# Densities of states near the Fermi level of crystals that contain aluminium: calculated values

The table lists the densities of states near the Fermi level of 19 crystals that contain aluminium, as calculated with LDA in CP2K 2026.2. All calculations were performed on structures previously relaxed with r2SCAN. Unlike the other columns, the mean atomic mass follows directly from the formula.

```json
[
  {"crystal": "MgAlB4", "structure": "Immm", "DOS within 0.2 eV of the Fermi level (states/eV per atom)": 0.13, "mean atomic mass (u)": 16},
  {"crystal": "Ti4AlAsC2", "structure": "P-6m2", "DOS within 0.2 eV of the Fermi level (states/eV per atom)": 0.58, "mean atomic mass (u)": 40},
  {"crystal": "TiAl2", "structure": "Pmmn", "DOS within 0.2 eV of the Fermi level (states/eV per atom)": 0.71, "mean atomic mass (u)": 34},
  {"crystal": "Cr2AlB", "structure": "P6_3/mmc", "DOS within 0.2 eV of the Fermi level (states/eV per atom)": 0.88, "mean atomic mass (u)": 35},
  {"crystal": "Mn3AlC", "structure": "Pm-3m", "DOS within 0.2 eV of the Fermi level (states/eV per atom)": 1.10, "mean atomic mass (u)": 41},
  {"crystal": "Al3NiCu", "structure": "P-3m1", "DOS within 0.2 eV of the Fermi level (states/eV per atom)": 0.19, "mean atomic mass (u)": 41},
  {"crystal": "Sc3Al", "structure": "P6_3/mmc", "DOS within 0.2 eV of the Fermi level (states/eV per atom)": 1.58, "mean atomic mass (u)": 40},
  {"crystal": "Al2CoNi", "structure": "P2_1", "DOS within 0.2 eV of the Fermi level (states/eV per atom)": 0.77, "mean atomic mass (u)": 43},
  {"crystal": "Ti3Al2Mo", "structure": "P-3m1", "DOS within 0.2 eV of the Fermi level (states/eV per atom)": 0.46, "mean atomic mass (u)": 49},
  {"crystal": "Al2Cu", "structure": "I4/mcm", "DOS within 0.2 eV of the Fermi level (states/eV per atom)": 0.34, "mean atomic mass (u)": 39},
  {"crystal": "AlCu3", "structure": "P6_3/mmc", "DOS within 0.2 eV of the Fermi level (states/eV per atom)": 0.30, "mean atomic mass (u)": 54},
  {"crystal": "Al2In2PN3", "structure": "Pmm2", "DOS within 0.2 eV of the Fermi level (states/eV per atom)": 0.08, "mean atomic mass (u)": 45},
  {"crystal": "ScAl2GaP4", "structure": "P4/mmm", "DOS within 0.2 eV of the Fermi level (states/eV per atom)": 0.29, "mean atomic mass (u)": 37},
  {"crystal": "AlAg", "structure": "Pm", "DOS within 0.2 eV of the Fermi level (states/eV per atom)": 0.28, "mean atomic mass (u)": 67},
  {"crystal": "Y2AlSi2", "structure": "Immm", "DOS within 0.2 eV of the Fermi level (states/eV per atom)": 0.48, "mean atomic mass (u)": 52},
  {"crystal": "TiAl", "structure": "P4/mmm", "DOS within 0.2 eV of the Fermi level (states/eV per atom)": 0.93, "mean atomic mass (u)": 37},
  {"crystal": "Al3Cu", "structure": "Cu3Au type", "DOS within 0.2 eV of the Fermi level (states/eV per atom)": 0.35, "mean atomic mass (u)": 36},
  {"crystal": "Al4GaCo5", "structure": "P4/mmm", "DOS within 0.2 eV of the Fermi level (states/eV per atom)": 0.52, "mean atomic mass (u)": 47},
  {"crystal": "AlCu2Ag2", "structure": "Immm", "DOS within 0.2 eV of the Fermi level (states/eV per atom)": 0.27, "mean atomic mass (u)": 74}
]
```

The density of states near the Fermi level ranges from 0.08 states/eV per atom for Al2In2PN3 to 1.58 states/eV per atom for Sc3Al. No consistent trend of the density of states near the Fermi level with the mean atomic mass could be identified in the table. A mean density of states near the Fermi level of 0.29 states/eV per atom is found for the 5 crystals that contain copper, compared with 0.63 states/eV per atom for the rest.